The table below gives the band gaps of 11 crystals that contain oxygen, calculated with r2SCAN in GPAW. Before these calculations, all structures were relaxed with LDA. The mean atomic mass comes from the formula of each crystal rather than from the calculations.

```
crystal       structure  mean atomic mass (u)  band gap (eV)
NaTi2BiO6          P4mm                  42.4           2.75
SiGeO4             Cmmm                  27.5           4.15
TiBr2O           P4/mmm                  55.9           0.83
K2O        antifluorite                  31.4           2.55
TaAlSi2O8         I-4m2                  32.7           4.53
HfSiO4            I-4m2                  45.1           4.60
SrNbSeO2         P4/mmm                  58.3           0.00
GeO2             P3_221                  34.9           4.27
HfO2           P4_2/nmc                  70.2           5.22
ZrHfO4            P-4m2                  55.6           4.81
GeO2             rutile                  34.9           2.68
```

No clear trend links the band gap to the mean atomic mass in the data shown.